For 8 crystals that contain aluminium, the table gives the density of states near the Fermi level, volume per atom and maximum zone-centre phonon frequency without LO shift, all calculated in the unnamed code at the PBEsol level.

```
crystal,structure,DOS within 0.2 eV of the Fermi level (states/eV per atom),volume per atom (Å³),"max. phonon at Γ, no LO shift (cm⁻¹)"
AlRh7,Fm-3m,0.955,13.47,286.09
Ta3AlRu2,P4/mmm,0.692,15.99,289.99
TaAlNiIr,P4mm,0.548,13.69,340.62
Al4Ni3Pt,Cmmm,0.381,12.38,388.10
Hf2AlN,P6_3/mmc,0.344,15.42,548.27
Al4Cu,Ccce,0.332,16.53,338.87
ZrAlCN,P4/mmm,0.245,11.03,610.01
Al3Co,P6_3/mmc,0.203,13.75,401.26
```

At 0.955 states/eV per atom, the density of states near the Fermi level of AlRh7 is the highest density of states near the Fermi level here. The lowest density of states near the Fermi level is that of Al3Co, at 0.203 states/eV per atom. Crystals with a higher maximum zone-centre phonon frequency without LO shift tend to have a lower density of states near the Fermi level. Not every pair fits. The maximum zone-centre phonon frequency without LO shift of Al4Ni3Pt is higher than that of Al4Cu (388.10 cm⁻¹ against 338.87 cm⁻¹), and still the density of states near the Fermi level of Al4Ni3Pt is higher (0.381 states/eV per atom against 0.332 states/eV per atom).